### Computed distance to the site's neighbours, substitution energy, change in volume per atom and density of states near the Fermi level for point defects in crystals that contain yttrium

The table lists the distance to the site's neighbours, substitution energy, change in volume per atom and density of states near the Fermi level of 8 point defects in crystals that contain yttrium, calculated with PBEsol in VASP.

| crystal | crystal structure | defect | mean distance to neighbours (Å) | substitution energy (eV) | change in volume (%) | DOS within 0.4 eV of the Fermi level (states/eV per atom) |
|---|---|---|---|---|---|---|
| YSb | rock salt | Ti-doped, cell of 32 atoms | 2.9049 | 2.17 | -1.8 | 0.2 |
| YIr2Si2 | P4/nmm | Hf-doped, cell of 30 atoms | 3.1244 | 1.06 | -1.0 | 0.4 |
| YIr2 | cubic Laves | Hf-doped, cell of 24 atoms | 3.0984 | 0.53 | -0.9 | 0.8 |
| YAl2Ge2 | P-3m1 | Si-doped, cell of 30 atoms | 2.4977 | 0.11 | -0.3 | 0.3 |
| YAl3 | Cu3Au type | Zn-doped, cell of 32 atoms | 2.9760 | 0.08 | -0.2 | 0.3 |
| YSc2N3 | P-3m1 | Zr-doped, cell of 24 atoms | 2.2519 | -0.54 | 0.1 | 0.1 |
| YGa5Co | P4/mmm | Ni-doped, cell of 28 atoms | 2.4600 | 0.07 | 0.4 | 0.4 |
| YCo2Ge2 | I4/mmm | Pd-doped, cell of 25 atoms | 2.4318 | -0.13 | 1.6 | 0.7 |

The distance to the site's neighbours ranges from 2.2519 Å for Zr-doped YSc2N3 to 3.1244 Å for Hf-doped YIr2Si2. As a tendency, the distance to the site's neighbours increases with the substitution energy. Ti-doped YSb and Hf-doped YIr2 are one exception to this tendency: Ti-doped YSb has the higher substitution energy (2.17 eV against 0.53 eV), yet its distance to the site's neighbours is smaller (2.9049 Å against 3.0984 Å).

All defects are neutral. Their energies refer to atoms exchanged with the pure elements.